Crystals that contain caesium compared by refractive index and minimum direct gap

Below are refractive index and minimum direct gap for 14 crystals that contain caesium. All values come from LDA calculations run in VASP.

| crystal | structure | long-wavelength refractive index | minimum direct gap (eV) |
|---|---|---|---|
| Cs2LiYF6 | Fm-3m | 1.60 | 7.752 |
| Cs2NaYF6 | Fm-3m | 1.56 | 7.367 |
| Cs2KYF6 | Fm-3m | 1.53 | 6.827 |
| Cs2RbYF6 | Fm-3m | 1.52 | 6.347 |
| CsAsF6 | R-3 | 1.50 | 5.629 |
| CsCdF3 | cubic perovskite | 1.66 | 4.560 |
| Cs2CdSe2O6 | R-3m | 1.88 | 4.044 |
| Cs2ICl | R-3m | 1.70 | 3.842 |
| Cs2YAgF6 | Fm-3m | 1.63 | 3.284 |
| CsKHI | P4mm | 1.71 | 2.779 |
| CsCaH3 | cubic perovskite | 1.96 | 2.648 |
| CsICl2 | R-3m | 1.97 | 2.391 |
| Cs4WTeO6 | P3 | 1.83 | 2.173 |
| CsYTe2 | R-3m | 2.69 | 1.710 |

The refractive index ranges from 1.50 for CsAsF6 to 2.69 for CsYTe2. Most crystals with a larger minimum direct gap have a lower refractive index, with some exceptions. The trend does not always hold. Cs2LiYF6 has a larger minimum direct gap than CsAsF6 (7.752 eV against 5.629 eV), yet its refractive index is higher: 1.60 compared with 1.50. Cs2NaYF6 and Cs2RbYF6 also run against the trend. The minimum direct gap of Cs2NaYF6 is larger (7.367 eV against 6.347 eV), but the refractive index of Cs2NaYF6, 1.56, is higher than the 1.52 found for Cs2RbYF6. The mean refractive index is 1.57 among the 7 crystals that contain fluorine and 1.96 among the others.